We calculated the minimum optical phonon frequency and Poisson's ratio of 13 crystals that contain niobium with PBEsol in the unnamed code and list the results below.

```
crystal   structure  min. optical phonon at Γ (cm⁻¹)  Poisson's ratio
NbGe2        I4/mmm                           163.41           0.1837
NbAl10W        P312                           124.06           0.2044
NbV3C4        Pm-3m                           214.51           0.2162
Ti3NbN4        Cmmm                           162.32           0.2398
NbMoN2         Pmm2                           202.82           0.2563
Nb2VWO8        Cmm2                           133.34           0.3126
LaNbO4         C2/c                           111.29           0.3156
Nb5WMo4      P4/mmm                            48.69           0.3364
Ca2Nb2O7       C2/m                            78.65           0.3532
Sr2Nb2O7       C2/m                            84.45           0.3715
Nb2CuRu      P4/mmm                           119.99           0.3812
Nb3Mo          Cmcm                           151.93           0.4059
TaNb6        I4/mmm                            28.21           0.4172
```

The lowest Poisson's ratio, 0.1837, belongs to NbGe2, and the highest, 0.4172, to TaNb6. Crystals with a higher minimum optical phonon frequency tend to have a lower Poisson's ratio. Compared with LaNbO4, Nb3Mo has a higher minimum optical phonon frequency (151.93 cm⁻¹ against 111.29 cm⁻¹) but a higher Poisson's ratio (0.4059 against 0.3156), contrary to the trend.